What follows are the calculated volume per atom, band gap and density of 7 crystals of space group Cm that contain oxygen. The method was PBE, and the program was VASP. The calculations did not produce the mean atomic mass. It follows from the formula of each crystal.

```
crystal     volume per atom (Å³)  band gap (eV)  density (g/cm³)  mean atomic mass (u)
MnZn2Cd3O6                14.736          0.000             5.81                  51.6
Ta2O5                     13.164          3.043             7.96                  63.1
LuScAlGaO6                11.425          3.452             6.00                  41.3
ZnSnO3                    13.193          0.000             5.84                  46.4
CdCo2O3                   13.364          0.000             5.76                  46.4
GdYIn2O6                  14.745          2.467             6.44                  57.2
Lu4Te3O3                  23.746          0.974             7.91                 113.1
```

At the top of the density scale sits Ta2O5, with 7.96 g/cm³. At the bottom sits CdCo2O3, with 5.76 g/cm³. Crystals with a higher density tend to have a larger band gap as well. Lu4Te3O3 and LuScAlGaO6 go against this tendency. Lu4Te3O3 has the higher density, 7.91 g/cm³ against 6.00 g/cm³. Yet its band gap is smaller, 0.974 eV against 3.452 eV. A similar density does not guarantee a similar band gap. Ta2O5 and Lu4Te3O3 show this, with density values of 7.96 g/cm³ and 7.91 g/cm³ but band gap values of 3.043 eV and 0.974 eV.